## Density, formation energy and volume per atom of crystals of space group Imm2, calculated values

This brief covers 8 crystals of space group Imm2. Their density, formation energy and volume per atom, as listed in the table, were calculated with LDA in SIESTA. The values of mean atomic mass derive from the composition, not from the calculations.

| crystal | density (g/cm³) | formation energy (eV/atom) | mean atomic mass (u) | volume per atom (Å³) |
|---|---|---|---|---|
| Zn2CoO3 | 5.875 | −1.3788 | 40 | 11.197 |
| CdHg4Te5 | 7.668 | −0.1563 | 155 | 33.627 |
| WMo3Te8 | 8.444 | −0.1654 | 124 | 24.457 |
| Zn2PbTe2Se | 5.994 | −0.2083 | 112 | 31.033 |
| Si5GeC4 | 3.694 | −0.0025 | 26 | 11.737 |
| ZnCd2Hg2Te5 | 6.834 | −0.2015 | 133 | 32.301 |
| ZnCd2Hg2Se5 | 6.758 | −0.4007 | 109 | 26.689 |
| ZnCd2Hg2S5 | 6.076 | −0.5905 | 85 | 23.275 |

The highest density in the table belongs to WMo3Te8 (8.444 g/cm³). The lowest belongs to Si5GeC4 (3.694 g/cm³). A higher mean atomic mass is, for the most part, accompanied by a higher density. The tendency does not hold for CdHg4Te5 compared with WMo3Te8. Although the mean atomic mass of CdHg4Te5 is higher, 155 u as opposed to 124 u, its density of 7.668 g/cm³ is lower than the 8.444 g/cm³ of WMo3Te8. The lower density of CdHg4Te5 relative to WMo3Te8 arises despite its heavier atoms. The explanation lies wholly in the space each atom occupies: 33.627 Å³ for CdHg4Te5 and 24.457 Å³ for WMo3Te8. Averaged over the 4 crystals that contain tellurium, the density is 7.235 g/cm³. For the remaining crystals the mean is 5.601 g/cm³. The density increases monotonically along the series ZnCd2Hg2S5 6.076 g/cm³, ZnCd2Hg2Se5 6.758 g/cm³, ZnCd2Hg2Te5 6.834 g/cm³, in which only one element changes down its group.

It is known that LDA typically yields slightly smaller volumes than measurement, which leads to densities that are slightly overestimated. Not all of the crystals considered here are necessarily obtainable, as calculations of this kind cannot show this. Some exist only as computed structures.